Crystals of space group R-3m and their calculated density of states near the Fermi level and Fermi velocity

This table reports calculated density of states near the Fermi level and Fermi velocity for 12 crystals of space group R-3m. The calculations used WC in GPAW. Structural relaxation preceded the calculations and was carried out with PBE. Mean atomic masses were determined from the formulas and are not computed results.

| crystal | DOS within 0.2 eV of the Fermi level (states/eV per atom) | mean atomic mass (u) | mean Fermi velocity (×10⁵ m/s) |
|---|---|---|---|
| PbBi | 0.56 | 208.09 | 11.4 |
| AlInBi2 | 0.61 | 139.94 | 8.1 |
| Ga2TeS | 0.46 | 74.78 | 8.1 |
| InAlSb2 | 0.61 | 96.33 | 7.6 |
| ZnGeTe2 | 0.31 | 98.30 | 7.0 |
| In2TeS | 0.51 | 97.32 | 6.9 |
| ZnPbTe2 | 0.19 | 131.94 | 5.7 |
| ZnCdTe2 | 0.49 | 108.25 | 5.3 |
| CoRh | 1.52 | 80.92 | 3.4 |
| LiTiS2 | 0.59 | 29.73 | 3.2 |
| NaTiS2 | 0.59 | 33.74 | 2.8 |
| KTiS2 | 0.50 | 37.77 | 2.1 |

PbBi has the highest Fermi velocity in the table (11.4 ×10⁵ m/s), and KTiS2 the lowest Fermi velocity (2.1 ×10⁵ m/s). In most cases, the mean atomic mass is higher where the Fermi velocity is higher. Ga2TeS and ZnCdTe2 run counter to this trend. The Fermi velocity is 8.1 ×10⁵ m/s for Ga2TeS and 5.3 ×10⁵ m/s for ZnCdTe2, whereas the mean atomic mass is 74.78 u and 108.25 u, so that the mean atomic mass of Ga2TeS is lower despite its higher Fermi velocity. A similar departure occurs for InAlSb2 and ZnPbTe2. Although InAlSb2 has the higher Fermi velocity (7.6 ×10⁵ m/s, compared with 5.7 ×10⁵ m/s for ZnPbTe2), the mean atomic mass of InAlSb2 is lower, at 96.33 u against 131.94 u. A mean Fermi velocity of 2.7 ×10⁵ m/s is found for the 3 crystals that contain titanium, against 7.1 ×10⁵ m/s for the rest. For LiTiS2 3.2 ×10⁵ m/s, NaTiS2 2.8 ×10⁵ m/s, KTiS2 2.1 ×10⁵ m/s, which differ only in one element taken down a group, the Fermi velocity falls steadily.